# Transverse speed of sound and Poisson's ratio for a set of crystals of space group Cmcm

With PET-OMAD-S in UPET, the transverse speed of sound and Poisson's ratio were calculated for 13 crystals of space group Cmcm. The table collects the results. Mean atomic masses are derived from the formulas and do not come from the calculations.

```
crystal        mean atomic mass (u)  transverse speed of sound (km/s)  Poisson's ratio
RbCuS2                         53.3                              1.35             0.37
ZrPt                          143.2                              2.02             0.36
LiNbO3                         29.6                              2.69             0.34
Cs2InAgBr3Cl3                  83.5                              1.59             0.31
BaSn                          128.0                              1.46             0.30
LiTi2N3                        24.1                              4.45             0.27
K2LiSb                         51.7                              1.83             0.26
VGaO4                          30.8                              3.60             0.26
Hf3AlC                        114.9                              2.67             0.24
TiAl2                          33.9                              4.24             0.23
YGe                            80.8                              2.96             0.23
VAlO4                          23.7                              4.88             0.19
VAlB                           29.6                              5.88             0.16
```

At the top end of the Poisson's ratio range stands RbCuS2 with 0.37. The bottom end is VAlB with 0.16. As a tendency, transverse speed of sound drops as Poisson's ratio grows. Entries with a higher Poisson's ratio generally show a lower transverse speed of sound. One exception is ZrPt: its Poisson's ratio is higher than that of BaSn (0.36 against 0.30), yet its transverse speed of sound is higher, at 2.02 km/s against 1.46 km/s. LiNbO3 and K2LiSb form a further exception. The Poisson's ratio of LiNbO3, 0.34, is higher than the 0.26 of K2LiSb, whereas the transverse speed of sound of LiNbO3, 2.69 km/s, is higher than the 1.83 km/s of K2LiSb. Averaged over the 4 crystals that contain aluminium, the Poisson's ratio is 0.21, against 0.30 for the rest.